Shear modulus and mean nearest-neighbour distance of crystals of space group Pmn2_1

In the table, 6 crystals of space group Pmn2_1 are given with their shear modulus and mean nearest-neighbour distance, which were obtained from PBE calculations in CP2K 2026.2.

```
crystal  shear modulus (GPa)  mean nearest-neighbour distance (Å)
Ge3C                   68.70                               2.0535
SiGe2                  52.30                               2.4384
NiPdGe2                48.93                               2.4512
TiPdSi2                37.36                               2.5537
HgCdSe2                14.05                               2.7048
Pb2SeS                 24.95                               3.0001
```

- Crystals with a higher shear modulus tend to have a smaller mean nearest-neighbour distance.
- An exception is found for Pb2SeS and HgCdSe2: the shear modulus of Pb2SeS is higher (24.95 GPa against 14.05 GPa), yet its mean nearest-neighbour distance is larger (3.0001 Å against 2.7048 Å).
- Among the listed crystals, the mean nearest-neighbour distance is largest for Pb2SeS, at 3.0001 Å, and smallest for Ge3C, at 2.0535 Å.